# Carbon vacancies in crystals that contain carbon: density of states near the Fermi level and defect formation energy

This entry holds the density of states near the Fermi level and defect formation energy of 14 carbon vacancies in crystals that contain carbon, as calculated with r2SCAN in the unnamed plane-wave code.

| crystal | crystal structure | defect | DOS within 0.4 eV of the Fermi level (states/eV per atom) | defect formation energy (eV) |
|---|---|---|---|---|
| Ta3CN2 | R32 | C vacancy, cell of 23 atoms | 0.3 | 2.19 |
| Si5Ge3C2 | Cm | C vacancy (site 1 of 2), cell of 29 atoms | 0.2 | 1.28 |
| Si3Ge2SnC2 | P3m1 | C vacancy (next to 3 Si and 1 Sn), cell of 31 atoms | 0.2 | 0.24 |
| Hf3Ti3C2N4 | Cm | C vacancy (next to 2 Hf and 4 Ti), cell of 35 atoms | 0.3 | 2.04 |
| Ti3WC2 | Ima2 | C vacancy (next to 4 Ti and 2 W), cell of 23 atoms | 0.6 | 2.49 |
| Si3C | Imm2 | C vacancy, cell of 39 atoms | 0.1 | 1.20 |
| Nb2WSi3C6 | P3m1 | C vacancy (site 5 of 6), cell of 47 atoms | 0.3 | 1.01 |
| Zr5Al2C3 | R-3m | C vacancy (site 2 of 2), cell of 29 atoms | 0.4 | 3.37 |
| Zr4CN3 | Pmmm | C vacancy, cell of 31 atoms | 0.3 | 2.10 |
| Ti3WC4 | R-3m | C vacancy (next to 3 Ti and 3 W), cell of 31 atoms | 0.3 | 0.32 |
| LaB5C | P4mm | C vacancy, cell of 55 atoms | 0.2 | 0.36 |
| Si7Ge2SnC6 | Pm | C vacancy (site 5 of 6), cell of 31 atoms | 0.1 | 2.17 |
| Nb4C3 | R-3m | C vacancy (site 2 of 2), cell of 27 atoms | 0.4 | -0.36 |
| Ta2NbC3 | P-3m1 | C vacancy (next to 6 Ta), cell of 23 atoms | 0.4 | 0.89 |

Across these crystals, the density of states near the Fermi level does not follow the defect formation energy in any obvious way. The mean defect formation energy is 0.51 eV for the 3 crystals that contain niobium and 1.61 eV for the rest. The C vacancy in Zr5Al2C3 has the highest defect formation energy here, at 3.37 eV, and the C vacancy in Nb4C3 the lowest, at -0.36 eV.

All defects are taken as neutral. Their energies refer to atoms exchanged with the pure elements.